The ionisation energy, band gap and electron affinity of films that contain germanium

The following table gives the ionisation energy, band gap and electron affinity of 18 films that contain germanium. Every value in it was calculated with HSE06@PBE in GPAW 26.7.0. For the structures I relied on a prior relaxation with PBEsol, a separate method from the one behind these numbers.

\begin{tabular}{lrrrrr}
\hline
crystal & crystal structure & film & ionisation energy (eV) & band gap (eV) & electron affinity (eV) \\
\hline
K2GeF6(10-10) & P-3m1 & 14.6 Å & 9.203 & 8.31 & 0.9 \\
GeC(10-10) & wurtzite & 14.0 Å, H-capped & 4.857 & 3.43 & 1.4 \\
SiGe(110) & zinc blende & 7.8 Å, H-capped & 4.929 & 1.85 & 3.1 \\
SiGe5(010) & Imm2 & 12.0 Å, H-capped & 4.699 & 1.36 & 3.3 \\
Li2ZnGeO4(010) & C2/m & 4.4 Å & 6.833 & 3.38 & 3.4 \\
GeSnTe2(010) & Cm & 4.3 Å & 4.636 & 1.00 & 3.6 \\
Ge2TeS(010) & Cm & 4.0 Å & 5.155 & 1.50 & 3.7 \\
Al2SiGeO7(010) & Cm & 11.8 Å & 8.498 & 4.78 & 3.7 \\
ZrPtGe(110) & half-Heusler & 10.8 Å & 4.063 & 0.33 & 3.7 \\
Ge2SnTe2Se(010) & Cm & 4.2 Å & 4.684 & 0.91 & 3.8 \\
Ge5Te4S(010) & Cm & 4.1 Å & 4.715 & 0.91 & 3.8 \\
GeS(11-20) & R3m & 11.3 Å & 5.069 & 1.24 & 3.8 \\
Ge3Sn3Te3SeS2(010) & Cm & 6.2 Å & 4.711 & 0.87 & 3.8 \\
SiGeO4(100) & Cmmm & 6.1 Å & 9.596 & 5.18 & 4.4 \\
Ga2SiGeO7(010) & Cm & 12.4 Å & 8.972 & 4.53 & 4.4 \\
ZnTl2GeSe4(100) & I-42m & 7.9 Å & 6.162 & 1.35 & 4.8 \\
ZrGeO4(100) & Cmmm & 13.1 Å & 9.049 & 2.86 & 6.2 \\
HfGeO4(100) & Cmmm & 9.8 Å & 8.960 & 2.42 & 6.5 \\
\hline
\end{tabular}

Of the crystals in the table, K2GeF6(10-10) has the largest band gap (8.31 eV) and ZrPtGe(110) the smallest (0.33 eV). Broadly, I see ionisation energy and band gap rising and falling together here, in the sense that a higher ionisation energy tends to come with a larger band gap. Compare ZnTl2GeSe4(100) and GeC(10-10). The ionisation energy is 6.162 eV for ZnTl2GeSe4(100) and 4.857 eV for GeC(10-10), the band gap 1.35 eV and 3.43 eV. Here the crystal with the higher ionisation energy has the smaller band gap, contrary to the trend.